We calculated the minimum direct gaps of 15 crystals that contain chlorine with WC, using Quantum ESPRESSO 7.5. The results are collected in the table. Before these calculations, all structures were relaxed with PBE. The mean atomic mass column needs no calculation, since it follows from the formula alone.

| crystal | structure | minimum direct gap (eV) | mean atomic mass (u) |
|---|---|---|---|
| CsLiBrCl | R3m | 4.111 | 64 |
| Li6Se2ICl | P4/mmm | 3.422 | 36 |
| Li6IClO2 | P4/mmm | 4.250 | 24 |
| K2Au2I3Cl3 | Fmm2 | 0.534 | 96 |
| CsRbTiCl6 | F-43m | 2.224 | 53 |
| LaCuSbCl | R3m | 1.455 | 90 |
| CsRbHfCl6 | F-43m | 4.219 | 68 |
| Li6S2ICl | P4/mmm | 3.593 | 27 |
| LaCuPCl | R3m | 1.934 | 67 |
| Cs2Au2Br5Cl | Fmm2 | 0.815 | 109 |
| Al2Cu2SbPCl2 | C2 | 1.497 | 51 |
| CsRbZrCl6 | F-43m | 3.632 | 58 |
| Cs2GePbCl6 | P4/mmm | 1.318 | 76 |
| Cd3Br2Cl2F2 | Fmmm | 1.974 | 67 |
| CsRbSnCl6 | F-43m | 2.534 | 61 |

There is a tendency for the mean atomic mass to be lower when the minimum direct gap is larger. Compare CsRbHfCl6 with Al2Cu2SbPCl2. The minimum direct gap of CsRbHfCl6 is larger (4.219 eV against 1.497 eV), while its mean atomic mass is higher (68 u against 51 u), contrary to the tendency.